# Minimum direct gaps across crystals of space group P6_3/mmc

Calculations with PBE, run in Quantum ESPRESSO, supply the minimum direct gaps of the 10 crystals of space group P6_3/mmc in the table. We take the geometries from an earlier relaxation with PBEsol. The calculations play no part in the mean atomic mass, which the formula already gives.

```
crystal  minimum direct gap (eV)  mean atomic mass (u)
AgBiO2                      1.68                  87.2
CaTe                        2.46                  83.8
Hf2SN2                      2.01                  83.4
SiSn                        0.32                  73.4
CoAgO2                      0.62                  49.7
GaInO3                      1.87                  46.5
LaScO3                      3.42                  46.4
AlInO3                      2.69                  38.0
AlCuO2                      2.52                  30.6
C                           4.98                  12.0
```

On the whole, the mean atomic mass falls as the minimum direct gap rises: where the minimum direct gap is larger, the mean atomic mass is mostly lower. Compare CaTe with CoAgO2: the minimum direct gap of CaTe, 2.46 eV, exceeds that of CoAgO2, 0.62 eV, yet the mean atomic mass of CaTe, 83.8 u, is higher than the 49.7 u of CoAgO2. C has the largest minimum direct gap in the table, 4.98 eV, and SiSn the smallest, 0.32 eV.